Maximum atomic spin moments, calculated with r2SCAN in VASP, for 8 crystals of space group I4_1md. Values are below. Structures were relaxed beforehand with a different method, PBE+U. Mean atomic mass here is a formula value, not an output of the runs.

```
crystal  max. spin moment of an atom (μB)  mean atomic mass (u)
FeSbO4                               4.12                  40.3
TaFeO4                               4.11                  50.1
Fe2NiO4                              4.07                  33.5
Cr2FeO4                              3.58                  32.0
TaCrO4                               2.88                  49.5
Cr2NiO4                              2.83                  32.4
TaVO4                                1.86                  49.3
VIrO4                                1.22                  51.2
```

Mean atomic mass shows no clear dependence on maximum atomic spin moment in these rows.